**Defect formation energy and maximum shift of a host atom of cadmium vacancies in crystals that contain sulfur**

The table below lists the defect formation energy and maximum shift of a host atom of 19 cadmium vacancies in crystals that contain sulfur. All values were calculated with PET-OMat-S in UPET.

| crystal | crystal structure | defect | defect formation energy (eV) | max. shift of a host atom (Å) |
|---|---|---|---|---|
| ZnCd3Se2S2 | Cm | Cd vacancy (next to 2 S and 2 Se), cell of 31 atoms | 3.33 | 0.29 |
| MgZnCd2TeS3 | Pm | Cd vacancy (next to 3 S and 1 Te), cell of 31 atoms | 3.07 | 0.24 |
| Cd6Te2SeS3 | P3m1 | Cd vacancy (site 5 of 6), cell of 35 atoms | 2.77 | 0.28 |
| Cd2HgS3 | P3m1 | Cd vacancy (site 2 of 2), cell of 23 atoms | 3.79 | 0.14 |
| Cd4Se3S | P-43m | Cd vacancy, cell of 31 atoms | 3.39 | 0.21 |
| MgZn2CdS4 | Amm2 | Cd vacancy, cell of 31 atoms | 3.77 | 0.12 |
| Cd4SeS3 | Pmm2 | Cd vacancy (next to 4 S), cell of 31 atoms | 3.89 | 0.10 |
| Zn3Cd2SeS4 | R3m | Cd vacancy (site 2 of 2), cell of 29 atoms | 3.40 | 0.19 |
| ZnCdSeS | P3m1 | Cd vacancy (next to 3 S and 1 Se), cell of 31 atoms | 3.07 | 0.21 |
| Cd7Se2S5 | R3m | Cd vacancy (site 4 of 7), cell of 41 atoms | 3.65 | 0.12 |
| MgCdS2 | P3m1 | Cd vacancy, cell of 35 atoms | 4.02 | 0.12 |
| CdZnS2 | P3m1 | Cd vacancy (site 4 of 4), cell of 47 atoms | 3.30 | 0.19 |
| In2CdS4 | spinel | Cd vacancy, cell of 27 atoms | 3.71 | 0.04 |
| ZnCd2S3 | Cmc2_1 | Cd vacancy (site 2 of 2), cell of 23 atoms | 3.90 | 0.16 |
| Cd3HgSeS3 | P3m1 | Cd vacancy (site 1 of 3), cell of 31 atoms | 3.65 | 0.15 |
| ZnCd3Se3S | R3m | Cd vacancy, cell of 31 atoms | 3.24 | 0.23 |
| Zn2Cd4Se3S3 | P3m1 | Cd vacancy (site 3 of 4), cell of 35 atoms | 2.79 | 0.27 |
| MgCd2S3 | P3m1 | Cd vacancy (site 1 of 2), cell of 23 atoms | 4.04 | 0.13 |
| Be3Cd3SeS5 | P3m1 | Cd vacancy (site 2 of 3), cell of 35 atoms | 2.80 | 0.23 |

- On the whole, the defect formation energy tends to be lower where the maximum shift of a host atom is larger.
- The Cd vacancy in ZnCd2S3 departs from this tendency: its maximum shift of a host atom is larger than that of the Cd vacancy in Cd7Se2S5 (0.16 Å against 0.12 Å), yet its defect formation energy is higher (3.90 eV against 3.65 eV).
- Of the crystals in the table, the Cd vacancy in ZnCd3Se2S2 has the largest maximum shift of a host atom, at 0.29 Å, and the Cd vacancy in In2CdS4 has the smallest maximum shift of a host atom, at 0.04 Å.

The energies of the defects are for the neutral case, where atoms are exchanged with the pure elements.